# Calculated density, lattice parameter c and lattice parameter b of crystals of space group P2/m that contain tin

The table below lists the density, lattice parameter c and lattice parameter b of 16 crystals of space group P2/m that contain tin, all calculated with rev-vdW-DF2 in CP2K.

| crystal | density (g/cm³) | c (Å) | b (Å) |
|---|---|---|---|
| SiSnSe2S2 | 4.429 | 6.271 | 3.6442 |
| ZrSnSe2S2 | 4.824 | 6.596 | 3.7634 |
| WSnS4 | 5.567 | 6.668 | 3.4842 |
| HfSnSe2S2 | 5.841 | 6.540 | 3.7607 |
| ZrSnS4 | 4.093 | 6.507 | 3.6905 |
| WSnSe4 | 6.918 | 6.983 | 3.6277 |
| InCuAu2Sn4 | 8.835 | 7.994 | 4.4626 |
| TaSnS4 | 5.365 | 6.574 | 3.5652 |
| GeSnSe2S2 | 4.837 | 6.422 | 3.7086 |
| TaSnSe4 | 6.640 | 6.890 | 3.7042 |
| InAgAu2Sn4 | 8.818 | 8.087 | 4.4952 |
| TiSnS4 | 3.861 | 6.345 | 3.5669 |
| NbSnS4 | 4.266 | 6.555 | 3.5795 |
| Sn4Te2SeS | 5.787 | 7.628 | 4.4010 |
| WSnTe4 | 7.358 | 7.670 | 3.7962 |
| InAu2PdSn4 | 9.080 | 7.988 | 4.4400 |

On the whole, the lattice parameter c and the density go up together: a larger lattice parameter c tends to come with a higher density. ZrSnSe2S2 and HfSnSe2S2 go the other way. Although the lattice parameter c of ZrSnSe2S2 (6.596 Å) is larger than that of HfSnSe2S2 (6.540 Å), the density of ZrSnSe2S2 (4.824 g/cm³) is lower than that of HfSnSe2S2 (5.841 g/cm³). NbSnS4 and GeSnSe2S2 are a further case. With a lattice parameter c of 6.555 Å against 6.422 Å, NbSnS4 has the larger lattice parameter c, and still its density is lower: 4.266 g/cm³ for NbSnS4, 4.837 g/cm³ for GeSnSe2S2. Of all crystals in the table, InAu2PdSn4 has the highest density (9.080 g/cm³) and TiSnS4 the lowest density (3.861 g/cm³).

Not every crystal in this list is necessarily one that can be made, since calculations of this kind don't show that, and some exist only on paper.